Calculated density of states near the Fermi level and distance to the site's neighbours of point defects in crystals that contain nitrogen

This brief records the density of states near the Fermi level and distance to the site's neighbours calculated for 11 point defects in crystals that contain nitrogen. All values came from WC calculations run in Quantum ESPRESSO 7.5.

| crystal | crystal structure | defect | DOS within 0.4 eV of the Fermi level (states/eV per atom) | mean distance to neighbours (Å) |
|---|---|---|---|---|
| TiN | rock salt | 12.5% Nb | 0.4 | 2.1528 |
| Hf4CN3 | Cmmm | 25% Zr | 0.3 | 2.2937 |
| NbN | NiAs type | 25% F | 0.5 | 2.5309 |
| ZrHf3N4 | Pmmm | 25% C | 0.3 | 2.2657 |
| WN | WC type | 25% La | 0.3 | 2.4279 |
| VN | NiAs type | 25% S | 0.6 | 2.3323 |
| CrFeN2 | P3m1 | 25% S | 0.7 | 2.2025 |
| Zr4HfN5 | I4/mmm | 25% Ti | 0.4 | 2.2232 |
| ZrHf2TiN4 | P2/m | 25% O | 0.4 | 2.3234 |
| WMoN2 | P3m1 | 12.5% S | 0.5 | 2.4926 |
| HfNb5N6 | P-6m2 | 16.7% C | 0.3 | 2.1934 |

The distance to the site's neighbours and the density of states near the Fermi level showed no evident connection across these crystals. NbN with 25% F had the largest distance to the site's neighbours, at 2.5309 Å, and TiN with 12.5% Nb the smallest, at 2.1528 Å.